For 15 crystals that contain yttrium, the band gap and formation energy were calculated with PBEsol, using SIESTA. The results are gathered in the table below. We should keep in mind that the mean atomic mass is taken from the formula. It is not a calculated result.

| crystal | band gap (eV) | formation energy (eV/atom) | mean atomic mass (u) |
|---|---|---|---|
| LuYAl2O6 (Imm2) | 4.437 | -3.46 | 41 |
| YAl3B2N6 (Cm) | 0.917 | -1.15 | 23 |
| Y2Ni3SbCl (R3m) | 0.000 | -0.56 | 73 |
| LaLu2YO6 (R32) | 3.349 | -3.54 | 67 |
| YNbO4 (Imm2) | 3.761 | -3.11 | 41 |
| YSc4N5 (Immm) | 0.000 | -2.26 | 34 |
| YSc3AlN5 (I4mm) | 0.000 | -2.03 | 32 |
| Y6ScInN8 (R-3m) | 0.297 | -1.86 | 50 |
| YB2 (P6/mmm) | 0.000 | -0.71 | 37 |
| Y2SeO2 (I4/mmm) | 2.153 | -3.31 | 58 |
| YGa3B4O12 (R32) | 4.583 | -2.46 | 27 |
| YScInN3 (Cmcm) | 0.831 | -1.42 | 48 |
| LaY (WC type) | 0.000 | 0.05 | 114 |
| YInPt2Sb (P4/nmm) | 0.000 | -0.55 | 143 |
| YPd3 (Cu3Au type) | 0.000 | -0.88 | 102 |

Among the crystals, 5 contain oxygen. Their mean band gap is 3.657 eV, against 0.204 eV for the other crystals. There is a tendency in the table for the band gap to be smaller where the formation energy is higher. YAl3B2N6 and YSc4N5 are one example that goes against this tendency. YAl3B2N6 has the higher formation energy (-1.15 eV/atom against -2.26 eV/atom), but its band gap is larger: 0.917 eV against 0.000 eV.